This table contains calculated change in volume per atom, maximum gap near the Fermi level and distance to the site's neighbours for 11 point defects in crystals that contain selenium. Method: r2SCAN. Code: VASP.

| crystal | crystal structure | defect | change in volume (%) | max. gap near the Fermi level (eV) | mean distance to neighbours (Å) |
|---|---|---|---|---|---|
| Ge2TeSe | R3m | Bi-doped, cell of 28 atoms | 0.87 | 0.40 | 2.9948 |
| Ga2CuAgSe4 | I-4 | Pb-doped, cell of 32 atoms | 5.45 | 0.45 | 2.8932 |
| CdPbTeSe | R3m | 14.3% Cl | -0.49 | 0.57 | 3.1707 |
| PbSe | rock salt | Ge-doped, cell of 32 atoms | -0.45 | 0.63 | 3.0212 |
| LiGa2CuSe4 | I-4 | Sn-doped, cell of 32 atoms | 2.69 | 0.64 | 2.6989 |
| Cd3Se2S | P3m1 | 8.33% Sb | 1.04 | 0.65 | 2.7555 |
| Cd2TeSe | P3m1 | As-doped, cell of 36 atoms | -0.30 | 0.74 | 2.5921 |
| Ga2Se3 | Cc | 25% Ge | 4.06 | 0.78 | 2.5290 |
| Zn6SeS5 | P3m1 | 20% As | 1.87 | 0.83 | 2.4588 |
| Cd3SeS2 | P3m1 | 8.33% Ga | -0.60 | 0.91 | 2.4176 |
| MgScSe2I | I-4m2 | Ti-doped, cell of 25 atoms | -0.90 | 1.13 | 2.4869 |

The distance to the site's neighbours is largest for CdPbTeSe with 14.3% Cl and smallest for Cd3SeS2 with 8.33% Ga, at 3.1707 Å and 2.4176 Å respectively. The table shows a broad inverse relation between distance to the site's neighbours and maximum gap near the Fermi level: a larger distance to the site's neighbours usually accompanies a smaller maximum gap near the Fermi level. An exception is CdPbTeSe with 14.3% Cl: its distance to the site's neighbours is larger than that of Bi-doped Ge2TeSe (3.1707 Å against 2.9948 Å), yet its maximum gap near the Fermi level is larger (0.57 eV against 0.40 eV). Comparison of Ge-doped PbSe with Pb-doped Ga2CuAgSe4 gives a further exception. For distance to the site's neighbours, Ge-doped PbSe gives 3.0212 Å and Pb-doped Ga2CuAgSe4 gives 2.8932 Å, so Ge-doped PbSe has the larger distance to the site's neighbours. For maximum gap near the Fermi level, Ge-doped PbSe gives 0.63 eV and Pb-doped Ga2CuAgSe4 gives 0.45 eV, so the maximum gap near the Fermi level of Ge-doped PbSe is larger. Zn6SeS5 with 20% As and Ti-doped MgScSe2I have almost the same distance to the site's neighbours (2.4588 Å and 2.4869 Å) but clearly different maximum gap near the Fermi level (0.83 eV and 1.13 eV). Averaged over the 3 crystals that contain tellurium, the distance to the site's neighbours is 2.9192 Å. The average over the others is 2.6576 Å.